## A table of density of states near the Fermi level and maximum atomic spin moment for films that contain iron

The table below lists the density of states near the Fermi level and maximum atomic spin moment of 13 films that contain iron, all calculated with LDA (VWN) in FLEUR. Before these calculations, the crystal structures were relaxed with PBEsol.

| crystal | crystal structure | film | DOS within 0.2 eV of the Fermi level (states/eV per atom) | max. spin moment of an atom (μB) |
|---|---|---|---|---|
| FePd3(111) | Cu3Au type | 6.6 Å | 0.97 | 3.3 |
| FeRu2Pb(110) | Heusler | 11.0 Å | 1.12 | 3.1 |
| FePt(110) | P4/mmm | 7.6 Å | 1.15 | 3.0 |
| FeNi2Pt(110) | Pmmm | 8.4 Å | 1.15 | 2.9 |
| FeCu(110) | P4/mmm | 5.2 Å | 1.14 | 2.8 |
| FeNi(001) | – | 9 Å, Fe at the surface | 0.80 | 2.8 |
| Fe3Pt(111) | Cu3Au type | 6.4 Å | 1.37 | 2.7 |
| FeCo3(001) | – | 14 Å, Fe at the surface | 1.23 | 2.6 |
| FeNi2Ru(001) | – | 8 Å, Ru at the surface | 1.44 | 2.5 |
| FeRu2(0001) | – | 13 Å, Fe at the surface | 1.36 | 2.4 |
| Fe7Co2(111) | – | 7 Å, Co at the surface | 1.26 | 2.4 |
| Fe3Sn(0001) | P6_3/mmc | 8.5 Å | 0.77 | 2.3 |
| AlFe(110) | CsCl type | 10.1 Å | 1.03 | 1.7 |

The largest maximum atomic spin moment in the table belongs to FePd3(111) (3.3 μB). The smallest maximum atomic spin moment belongs to AlFe(110) (1.7 μB). Knowing the maximum atomic spin moment of a crystal in this set tells you little about its density of states near the Fermi level.